# Table of formation energies for crystals that contain indium

The formation energies given here for 9 crystals that contain indium came from PBE calculations run in GPAW. Mean atomic masses were taken from the formulas, not from the calculations.

| crystal | structure | formation energy (eV/atom) | mean atomic mass (u) |
|---|---|---|---|
| InCuO | Cmme | −0.446 | 64.79 |
| In3Cu5O4 | Pm | −0.393 | 60.52 |
| AlIn3As4 | Pmm2 | −0.302 | 83.89 |
| Ga3InTe4 | I422 | −0.271 | 104.30 |
| Al3InSb2As2 | Pmm2 | −0.257 | 73.64 |
| In5SbAs4 | Cm | −0.219 | 99.55 |
| AlGaIn2Sb3As | Pmm2 | −0.176 | 95.82 |
| In8AgAu | C222 | −0.064 | 122.34 |
| In2CuSn | P-3m1 | 0.120 | 102.97 |

The formation energy ranged from −0.446 eV/atom for InCuO to 0.120 eV/atom for In2CuSn. In most pairs of crystals, the one with the higher mean atomic mass also had the higher formation energy.

An example that did not follow was Ga3InTe4 against AlGaIn2Sb3As. The mean atomic mass was 104.30 u for Ga3InTe4 and 95.82 u for AlGaIn2Sb3As, yet the formation energy of Ga3InTe4 (−0.271 eV/atom) was lower than that of AlGaIn2Sb3As (−0.176 eV/atom). With almost equal mean atomic masses, 104.30 u for Ga3InTe4 and 102.97 u for In2CuSn, the two crystals still differed clearly in formation energy: −0.271 eV/atom against 0.120 eV/atom.